Calculated change in volume per atom and gap between filled and empty levels of point defects in crystals that contain niobium

Listed below are the change in volume per atom and gap between filled and empty levels of 8 point defects in crystals that contain niobium. All values are calculated, with PBEsol as the method and the unnamed code as the program.

```json
[
  {"crystal": "LiNbO3", "crystal structure": "R3c", "defect": "K-doped, cell of 40 atoms", "change in volume (%)": 4.9, "gap between filled and empty levels (eV)": 3.153},
  {"crystal": "Ta3NbN4O4", "crystal structure": "Cm", "defect": "25% C", "change in volume (%)": 1.9, "gap between filled and empty levels (eV)": 0.000},
  {"crystal": "Li3NbS4", "crystal structure": "P-43m", "defect": "4.17% Ga", "change in volume (%)": 1.6, "gap between filled and empty levels (eV)": 1.308},
  {"crystal": "NbSbO4", "crystal structure": "Pna2_1", "defect": "25% Sn", "change in volume (%)": 0.0, "gap between filled and empty levels (eV)": 0.126},
  {"crystal": "YNbO4", "crystal structure": "P2/c", "defect": "Ti-doped, cell of 24 atoms", "change in volume (%)": -1.2, "gap between filled and empty levels (eV)": 0.051},
  {"crystal": "Nb2O5", "crystal structure": "C2/c", "defect": "V-doped, cell of 28 atoms", "change in volume (%)": -1.7, "gap between filled and empty levels (eV)": 2.245},
  {"crystal": "Ba2LaNbO6", "crystal structure": "C2/m", "defect": "Sc-doped, cell of 40 atoms", "change in volume (%)": -2.5, "gap between filled and empty levels (eV)": 2.927},
  {"crystal": "Lu2NbVO8", "crystal structure": "I-4", "defect": "Ti-doped, cell of 24 atoms", "change in volume (%)": -4.1, "gap between filled and empty levels (eV)": 0.000}
]
```

Within this set of crystals, the gap between filled and empty levels gives no reliable indication of the change in volume per atom. The change in volume per atom ranges from -4.1 % for Ti-doped Lu2NbVO8 to 4.9 % for K-doped LiNbO3.